The table below lists the minimum direct gap and electron affinity of 13 films that contain chlorine. All values were calculated with LDA in GPAW 26.7.0. All crystals had first been relaxed with PBEsol, and these structures were then used for the calculations.

| crystal | crystal structure | film | minimum direct gap (eV) | electron affinity (eV) |
|---|---|---|---|---|
| AgCl(001) | rock salt | 16.3 Å | 2.083 | 4.908 |
| Mg2AsCl(11-20) | R3m | 10.9 Å | 0.652 | 4.073 |
| Ba2Ca3Cl10(001) | – | 10 Å, Ba at the surface | 4.075 | 1.481 |
| PbCl2(010) | Pnma | 6.7 Å | 2.582 | 4.571 |
| Li4BrCl3(010) | C2/m | 9.1 Å | 4.582 | 2.014 |
| RbCl(001) | rock salt | 13.1 Å | 4.589 | 1.677 |
| CaCl2(001) | – | 10 Å, Ca at the surface | 4.914 | 2.105 |
| ZnCl2(100) | Pna2_1 | 12.8 Å | 3.035 | 4.288 |
| KClO3(010) | – | 8 Å, O at the surface | 4.946 | 1.968 |
| Mg2BrCl3(11-20) | P-6m2 | 8.6 Å | 2.733 | 4.023 |
| Mg3H2Cl4(100) | I4/mmm | 14.6 Å | 3.673 | 3.815 |
| CsTlICl(110) | P4mm | 10.2 Å | 2.624 | 2.481 |
| Na4H2BrCl(11-20) | – | 7 Å, Br at the surface | 3.239 | 2.033 |

Of all the crystals in the table, KClO3(010) had the largest minimum direct gap (4.946 eV), and Mg2AsCl(11-20) had the smallest minimum direct gap (0.652 eV). Crystals with a larger minimum direct gap tended to have a smaller electron affinity. This did not hold for CaCl2(001) and Ba2Ca3Cl10(001). The minimum direct gap of CaCl2(001) was larger, 4.914 eV against 4.075 eV, yet its electron affinity was larger, 2.105 eV against 1.481 eV. Although the minimum direct gap of PbCl2(010) (2.582 eV) was very close to that of CsTlICl(110) (2.624 eV), the electron affinity was clearly different: 4.571 eV for PbCl2(010) and 2.481 eV for CsTlICl(110). The 3 crystals that contain magnesium had a mean minimum direct gap of 2.353 eV, while the mean for the remaining crystals was 3.667 eV.